The following table summarizes calculated change in volume per atom and distance to the site's neighbours for 8 point defects in crystals that contain selenium. The calculations employed PBE+D3(BJ) as implemented in VASP.

| crystal | crystal structure | defect | change in volume (%) | mean distance to neighbours (Å) |
|---|---|---|---|---|
| Sn2SeS3 | Pmc2_1 | I-doped, cell of 24 atoms | 3.18 | 3.0200 |
| GaIn3Se2S2 | P3m1 | 16.7% Pb | −0.49 | 2.8896 |
| Al2Se2BrCl | Pmm2 | 12.5% Sb, −1.2% biaxial strain in the (001) plane | 2.06 | 2.6841 |
| Pt3Se4S2 | P-3m1 | Ga-doped, cell of 36 atoms | 0.51 | 2.5640 |
| Ta2Mo2Se7S | P3m1 | 4.76% As | −0.71 | 2.5390 |
| Mo2Se3S | P3m1 | V-doped, cell of 24 atoms | −0.77 | 2.4716 |
| NbW3Se4S4 | P3m1 | 25% P | −1.65 | 2.4499 |
| Bi4Se3 | R-3m | N-doped, cell of 28 atoms | −2.45 | 2.2908 |

A larger change in volume per atom is, for the most part, accompanied by a larger distance to the site's neighbours. A counterexample is given by Al2Se2BrCl with 12.5% Sb and GaIn3Se2S2 with 16.7% Pb. With a change in volume per atom of 2.06 %, Al2Se2BrCl with 12.5% Sb exceeds GaIn3Se2S2 with 16.7% Pb (−0.49 %) in this respect, but its distance to the site's neighbours, 2.6841 Å, is smaller than the 2.8896 Å found for GaIn3Se2S2 with 16.7% Pb. The largest change in volume per atom in the table, 3.18 %, belongs to I-doped Sn2SeS3, and the smallest, −2.45 %, to N-doped Bi4Se3.